Calculated mean nearest-neighbour distance and Poisson's ratio of crystals of space group Cm

Using MACE-MPA-0+D3(BJ) as implemented in MACE, we obtain the mean nearest-neighbour distance and Poisson's ratio of 17 crystals of space group Cm, shown in the table.

| crystal | mean nearest-neighbour distance (Å) | Poisson's ratio |
|---|---|---|
| BiSb3Te3Se3 | 2.9481 | 0.2894 |
| AlGa3In2Sb6 | 2.6769 | 0.3047 |
| W4Te3Se5 | 2.5808 | 0.2678 |
| Ga2InSb2As | 2.5721 | 0.3068 |
| WMo2Se6 | 2.5333 | 0.2511 |
| Ga3InTe2SeS | 2.5263 | 0.2803 |
| Ga6AsP5 | 2.3633 | 0.2889 |
| Y2Sc3GaN6 | 2.2097 | 0.2372 |
| CdSn5O6 | 2.2063 | 0.3498 |
| Y2Sc3AlN6 | 2.1906 | 0.2062 |
| Li4Nb4SO7 | 2.1257 | 0.2834 |
| Ba2SrTi3O9 | 2.0598 | 0.2723 |
| Li4Sn2SO5 | 1.9899 | 0.3020 |
| AlGa4InN6 | 1.9364 | 0.2576 |
| Si7SnC8 | 1.8955 | 0.2234 |
| In2SiGeO7 | 1.7675 | 0.3213 |
| Sc2SiGeO7 | 1.7569 | 0.3240 |

Knowing the mean nearest-neighbour distance of a crystal here says little about its Poisson's ratio. These calculations leave open whether all the crystals can be made, since some of them are known only from theory.